Screening point defects in crystals that contain mercury by distance to the site's neighbours, substitution energy and change in volume per atom

This screening covered 7 point defects in crystals that contain mercury. Their distance to the site's neighbours, substitution energy and change in volume per atom were computed with PET-OMat-S in UPET 0.3.1 and are collected in the table.

<table>
<tr><th>crystal</th><th>crystal structure</th><th>defect</th><th>mean distance to neighbours (Å)</th><th>substitution energy (eV)</th><th>change in volume (%)</th></tr>
<tr><td>MgHg4S5</td><td>R3m</td><td>Sb-doped, cell of 30 atoms</td><td>2.66</td><td>0.65</td><td>−1.263</td></tr>
<tr><td>Ga2HgSe4</td><td>I-4</td><td>S-doped, cell of 35 atoms</td><td>2.43</td><td>−0.05</td><td>−0.643</td></tr>
<tr><td>CdHg2Te3</td><td>P3m1</td><td>Sb-doped, cell of 24 atoms</td><td>2.77</td><td>0.91</td><td>−0.268</td></tr>
<tr><td>ZnHgS2</td><td>P3m1</td><td>In-doped, cell of 36 atoms</td><td>2.51</td><td>−0.77</td><td>0.623</td></tr>
<tr><td>Mg2Hg</td><td>Pnma</td><td>Al-doped, cell of 24 atoms</td><td>3.00</td><td>0.77</td><td>−0.496</td></tr>
<tr><td>Cd2HgF6</td><td>P-3m1</td><td>In-doped, cell of 36 atoms</td><td>2.25</td><td>−0.94</td><td>0.439</td></tr>
<tr><td>Cd4Hg2Se5S</td><td>P3m1</td><td>As-doped, cell of 36 atoms</td><td>2.60</td><td>1.78</td><td>0.165</td></tr>
</table>

The largest distance to the site's neighbours in the table, 3.00 Å, is found for Al-doped Mg2Hg. At the other end, In-doped Cd2HgF6 has the smallest distance to the site's neighbours, 2.25 Å. Crystals with a larger distance to the site's neighbours tend to have a higher substitution energy as well, though not without exceptions. Al-doped Mg2Hg goes against the trend when set beside As-doped Cd4Hg2Se5S. Its distance to the site's neighbours is larger, 3.00 Å against 2.60 Å, while its substitution energy is lower, 0.77 eV against 1.78 eV.

Here the defects carry no charge, and the energies refer to atoms taken from or given to the pure elements.